### Computed density and lattice parameter a for crystals of space group P2_13

This entry records the density and lattice parameter a of 7 crystals of space group P2_13. The values came from MACE-MPA-0+D3(BJ) calculations run in MACE. Unlike the other columns, the mean atomic mass followed directly from the formula.

| crystal | density (g/cm³) | mean atomic mass (u) | a (Å) |
|---|---|---|---|
| PtSnSe | 10.4 | 131 | 6.30 |
| PtSnS | 9.9 | 115 | 6.15 |
| RuGe | 10.2 | 87 | 4.84 |
| HfSO | 8.4 | 76 | 5.64 |
| CoSbS | 7.3 | 71 | 5.78 |
| SnSO | 6.0 | 56 | 5.70 |
| CoSi | 6.9 | 44 | 4.37 |

At the top of the range for lattice parameter a stood PtSnSe with 6.30 Å, and at the bottom stood CoSi with 4.37 Å. The table showed a tendency for the lattice parameter a to be larger in crystals whose mean atomic mass was higher. RuGe and CoSbS were one exception. Although RuGe had the higher mean atomic mass (87 u, against 71 u for CoSbS), its lattice parameter a of 4.84 Å was smaller than the 5.78 Å of CoSbS.